We calculated the maximum shift of a host atom and defect formation energy of 15 point defects in crystals that contain zinc with PET-OMat-S in UPET 0.3.1 and list the results below.

```
crystal      crystal structure                                                      defect  max. shift of a host atom (Å)  defect formation energy (eV)
Mg4ZnCdO6                P-3m1                         Zn-on-Cd antisite, cell of 48 atoms                           0.10                         -0.57
ZnCr2Se4                spinel                                Cr vacancy, cell of 27 atoms                           0.11                          2.70
Mg4ZnO5                   R-3m                  Mg vacancy (site 1 of 2), cell of 39 atoms                           0.15                          7.26
Zn3Cd4SeS6                 R3m                  Cd vacancy (site 2 of 4), cell of 41 atoms                           0.17                          3.40
Mg3Zn5S8                    Pm                  Mg vacancy (site 3 of 3), cell of 31 atoms                           0.18                          5.28
ZnIn2O4                 spinel                                In vacancy, cell of 27 atoms                           0.24                          7.66
Zn6Se5S                     Cm            S-on-Zn antisite (site 3 of 6), cell of 24 atoms                           0.24                          3.47
MgZnCd2TeS3                 Pm         Cd vacancy (next to 3 S and 1 Te), cell of 31 atoms                           0.24                          3.07
ScZnAlO4                   R3m                           Zn interstitial, cell of 29 atoms                           0.37                          4.84
Zn2SiO4                  I-42d                                Si vacancy, cell of 27 atoms                           0.37                         14.20
Zn2Cd3Te3S2                R3m           S-on-Te antisite (next to 4 Cd), cell of 30 atoms                           0.53                         -0.77
MgZn5O6                     Cm                           Zn interstitial, cell of 25 atoms                           0.57                          3.76
Zn4TeSe3                 P-43m                                Se vacancy, cell of 31 atoms                           0.75                          3.10
ZnAl2Se4                   I-4                  Al vacancy (site 1 of 2), cell of 34 atoms                           0.85                          3.89
Mg2ZnCd2Te5                 Cm  Te vacancy (next to 1 Cd, 2 Mg and 1 Zn), cell of 29 atoms                           1.41                          2.85
```

Knowing the maximum shift of a host atom of a crystal in this set says little about its defect formation energy. No crystal in the table exceeds the Si vacancy in Zn2SiO4 in defect formation energy, at 14.20 eV, and none falls below the S-on-Te antisite in Zn2Cd3Te3S2, at -0.77 eV. Of the crystals listed, 5 contain cadmium. Their defect formation energy averages 1.60 eV, that of the others 5.62 eV.

All defects are taken as neutral, with energies for atoms exchanged with the pure elements.